## Zinc-doped crystals that contain boron: calculated change in volume per atom, distance to the site's neighbours and density of states near the Fermi level

The change in volume per atom, distance to the site's neighbours and density of states near the Fermi level given here for 6 zinc-doped crystals that contain boron are results of PBEsol calculations run in the unnamed plane-wave code.

\begin{tabular}{lrrrrr}
\hline
crystal & crystal structure & defect & change in volume (\%) & mean distance to neighbours (Å) & DOS within 0.4 eV of the Fermi level (states/eV per atom) \\
\hline
MgB2 & P6/mmm & Zn-doped, cell of 72 atoms & -0.281 & 2.479 & 0.2 \\
GaBSb2 & P3m1 & Zn-doped, cell of 72 atoms & 1.065 & 2.563 & 0.1 \\
FeCoB & Fmmm & Zn-doped, cell of 36 atoms & 0.538 & 2.483 & 0.9 \\
MoB4 & Immm & Zn-doped, cell of 25 atoms & 3.731 & 2.099 & 0.1 \\
MnB2 & P6/mmm & Zn-doped, cell of 24 atoms & 2.412 & 2.285 & 0.3 \\
Co2B & I4/mcm & Zn-doped, cell of 24 atoms & 1.085 & 2.471 & 1.0 \\
\hline
\end{tabular}

Of all entries, Zn-doped GaBSb2 has the largest distance to the site's neighbours (2.563 Å) and Zn-doped MoB4 the smallest distance to the site's neighbours (2.099 Å). A larger distance to the site's neighbours mostly goes with a smaller change in volume per atom in this table. Zn-doped GaBSb2 and Zn-doped MgB2 are one exception to this tendency: Zn-doped GaBSb2 has the larger distance to the site's neighbours (2.563 Å against 2.479 Å), yet its change in volume per atom is larger (1.065 % against -0.281 %).